Crystals that contain cobalt and their calculated maximum zone-centre phonon frequency without LO shift, minimum optical phonon frequency and Fermi velocity

We calculate the maximum zone-centre phonon frequency without LO shift, minimum optical phonon frequency and Fermi velocity of 8 crystals that contain cobalt with PBEsol, using SIESTA, and collect the values in the table below.

```
crystal   structure  max. phonon at Γ, no LO shift (cm⁻¹)  min. optical phonon at Γ (cm⁻¹)  mean Fermi velocity (×10⁵ m/s)
CdCoO2       P4/mmm                                473.79                             -129                           0.944
Co2PBr        P-6m2                                425.16                               55                           2.138
TiAlCoPt       P4mm                                398.53                              136                           2.705
CoSi2      fluorite                                349.21                              348                           7.535
FeCoNiPt       Pmmm                                260.25                              133                           3.379
Zr2CoCu          Pm                                236.97                              119                           2.237
In2Co        P4/mmm                                232.63                               75                           4.530
CoPt         P4/mmm                                228.07                              171                           3.895
```

The Fermi velocity and the minimum optical phonon frequency largely go together: a higher Fermi velocity usually comes with a higher minimum optical phonon frequency. An exception is In2Co: its Fermi velocity of 4.530 ×10⁵ m/s is higher than that of TiAlCoPt (2.705 ×10⁵ m/s), while its minimum optical phonon frequency of 75 cm⁻¹ is lower than that of TiAlCoPt (136 cm⁻¹). The Fermi velocity ranges from 0.944 ×10⁵ m/s for CdCoO2 to 7.535 ×10⁵ m/s for CoSi2.

A negative value in this table stands for an imaginary frequency, and it indicates that the structure does not remain stable in this form.